Here 6 sheets that contain tungsten are compared by their minimum direct gap, electron affinity, layer spacing and mean nearest-neighbour distance, each value calculated with optB88-vdW as implemented in CP2K 2026.2.

```json
[
  {"crystal": "W2Se3S", "form": "2 layers", "minimum direct gap (eV)": 1.5, "electron affinity (eV)": 3.77, "layer spacing (Å)": 6.5593, "mean nearest-neighbour distance (Å)": 2.4937},
  {"crystal": "WTe2", "form": "3 layers", "minimum direct gap (eV)": 0.9, "electron affinity (eV)": 3.80, "layer spacing (Å)": 7.2150, "mean nearest-neighbour distance (Å)": 2.7670},
  {"crystal": "WSe2", "form": "5 layers", "minimum direct gap (eV)": 1.4, "electron affinity (eV)": 3.96, "layer spacing (Å)": 6.6775, "mean nearest-neighbour distance (Å)": 2.5618},
  {"crystal": "WMoSe4", "form": "2 layers", "minimum direct gap (eV)": 1.3, "electron affinity (eV)": 4.05, "layer spacing (Å)": 6.6676, "mean nearest-neighbour distance (Å)": 2.5595},
  {"crystal": "WS2", "form": "4 layers", "minimum direct gap (eV)": 1.8, "electron affinity (eV)": 4.21, "layer spacing (Å)": 6.2611, "mean nearest-neighbour distance (Å)": 2.4273},
  {"crystal": "WMoBr4O4", "form": "2 layers", "minimum direct gap (eV)": 0.8, "electron affinity (eV)": 6.21, "layer spacing (Å)": 8.5238, "mean nearest-neighbour distance (Å)": 2.0629}
]
```

Of all entries, WMoBr4O4 shows the largest layer spacing (8.5238 Å), while WS2 shows the smallest (6.2611 Å). As a rule, though not without exceptions, a larger minimum direct gap goes with a smaller layer spacing in this table. WSe2 runs against this trend. Its minimum direct gap is larger than that of WMoSe4 (1.4 eV against 1.3 eV), yet its layer spacing is larger (6.6775 Å against 6.6676 Å).